This table covers 14 crystals of the NiAs type. Their formation energy, lattice parameter c and density were calculated with LDA using SIESTA 5.4.2.

\begin{tabular}{lrrr}
\hline
crystal & formation energy (eV/atom) & c (Å) & density (g/cm³) \\
\hline
AlP & -0.4247 & 5.719 & 3.058 \\
BN & -0.1241 & 3.994 & 3.905 \\
AlN & -1.6501 & 4.826 & 4.111 \\
SiGe & 0.2890 & 5.909 & 4.769 \\
ZrSi & -0.5248 & 6.779 & 5.039 \\
ZnS & -0.6686 & 5.776 & 5.127 \\
AlSb & -0.0119 & 6.451 & 5.394 \\
SbS & -0.1513 & 7.953 & 5.860 \\
CdS & -0.6072 & 6.337 & 6.115 \\
GaTe & -0.2148 & 7.064 & 6.631 \\
PdS & -0.3827 & 5.644 & 7.474 \\
PbS & -0.6196 & 7.251 & 7.760 \\
CoAs & -0.2757 & 4.933 & 8.498 \\
HgS & -0.2738 & 6.494 & 9.508 \\
\hline
\end{tabular}

The formation energy gives little guide to the lattice parameter c here.

With LDA, volumes tend to come out slightly below measured values, and densities slightly above.